# Table of minimum direct gaps for crystals of three elements

The minimum direct gaps of 14 crystals of three elements are listed below. They were computed with VASP, using SCAN. The structures used here come from an earlier relaxation with HSE06. The mean atomic mass is not a result of the calculations. It follows from the formula.

| crystal | structure | minimum direct gap (eV) | mean atomic mass (u) |
|---|---|---|---|
| MgHgS2 | Cm | 1.385 | 72.3 |
| NbCuN2 | R-3m | 0.862 | 46.1 |
| TaTlF8 | Amm2 | 2.615 | 53.7 |
| TiSiO4 | F-43m | 4.898 | 23.3 |
| Sr2TiO4 | I4/mmm | 2.625 | 41.0 |
| K3SbO4 | P-43n | 3.252 | 37.9 |
| Mg6Se5S | C2/m | 2.623 | 47.7 |
| SiPbO4 | F-43m | 1.711 | 49.9 |
| HfPb2Se4 | I4/mmm | 0.649 | 129.8 |
| HfSiO4 | F-43m | 5.293 | 45.1 |
| SnSiO4 | F-43m | 3.747 | 35.1 |
| MgZnSe2 | R3m | 2.112 | 61.9 |
| AlSiP3 | Pnma | 1.535 | 29.6 |
| MgGeO3 | R-3 | 4.959 | 29.0 |

The minimum direct gap of HfSiO4 is 5.293 eV, the largest in the table. The minimum direct gap of HfPb2Se4 is 0.649 eV, the smallest. The mean atomic mass and the minimum direct gap tend to move in opposite directions. Where the mean atomic mass is higher, the minimum direct gap is mostly smaller. Mg6Se5S does not fit the pattern when set beside AlSiP3. Its mean atomic mass is higher (47.7 u against 29.6 u). Its minimum direct gap is larger (2.623 eV against 1.535 eV). If only the 7 crystals that contain oxygen are counted, the mean minimum direct gap is 3.784 eV. The other crystals give a mean of 1.683 eV.